For 6 boron-doped crystals we computed the maximum gap near the Fermi level and maximum atomic spin moment with r2SCAN+D3(BJ) in the unnamed code, and the results are collected in the table.

```
crystal	crystal structure	defect	max. gap near the Fermi level (eV)	max. spin moment of an atom (μB)
MgGeN2	Pna2_1	B-doped, cell of 32 atoms	2.991	0.33
SiS2	P2_1/c	B-doped, cell of 36 atoms	3.056	0.16
SnS2	CdI2 type	B-doped, cell of 27 atoms	1.167	0.26
Mg2SiSnO6	R3	B-doped, cell of 40 atoms	3.835	0.23
CaZnC2O6	R-3	B-doped, cell of 40 atoms	4.606	0.16
Ge3N4	P31c	B-doped, cell of 28 atoms	2.656	0.28
```

Most crystals with a larger maximum atomic spin moment show a smaller maximum gap near the Fermi level, but this holds as a tendency rather than a rule. The tendency does not hold for B-doped MgGeN2 and B-doped SnS2. The maximum atomic spin moment of B-doped MgGeN2 is larger, 0.33 μB compared with 0.26 μB, but its maximum gap near the Fermi level, 2.991 eV, is larger than that of B-doped SnS2, 1.167 eV. The largest maximum gap near the Fermi level belongs to B-doped CaZnC2O6 (4.606 eV), the smallest maximum gap near the Fermi level to B-doped SnS2 (1.167 eV).